**Electron affinity, minimum direct gap and ionisation energy of films that contain vanadium**

The table below lists the electron affinity, minimum direct gap and ionisation energy of 10 films that contain vanadium, calculated with HSE06 in VASP 6.6.1. All structures had first been relaxed with a separate method, PBEsol.

| crystal | crystal structure | film | electron affinity (eV) | minimum direct gap (eV) | ionisation energy (eV) |
|---|---|---|---|---|---|
| VGaS4(110) | Cmcm | 16.9 Å | 3.43 | 1.60 | 4.938 |
| VGaC2(11-20) | P6_3mc | 5.0 Å | 3.86 | 1.15 | 4.873 |
| BiVO4(110) | I4_1/amd | 5.2 Å | 4.05 | 4.75 | 8.801 |
| YVO4(110) | I4_1/amd | 10.1 Å | 4.33 | 4.28 | 8.612 |
| LuVO4(110) | I4_1/amd | 7.4 Å | 4.54 | 4.15 | 8.690 |
| VBS4(100) | I-4 | 5.1 Å | 4.82 | 1.60 | 6.415 |
| TaVO5(010) | P2_1/m | 9.3 Å | 4.83 | 2.59 | 7.378 |
| V2O5(010) | – | 12 Å, O at the surface | 5.06 | 3.07 | 7.662 |
| V2SeO4(010) | – | 12 Å, Se at the surface | 5.13 | 1.94 | 6.693 |
| V2SO4(010) | – | 12 Å, S at the surface | 5.29 | 2.33 | 7.346 |

There is a clear tendency in the table. Crystals whose ionisation energy is higher usually have a minimum direct gap that is larger. YVO4(110) and LuVO4(110) break the rule: LuVO4(110) has a higher ionisation energy (8.690 eV against 8.612 eV) and still a smaller minimum direct gap (4.15 eV against 4.28 eV).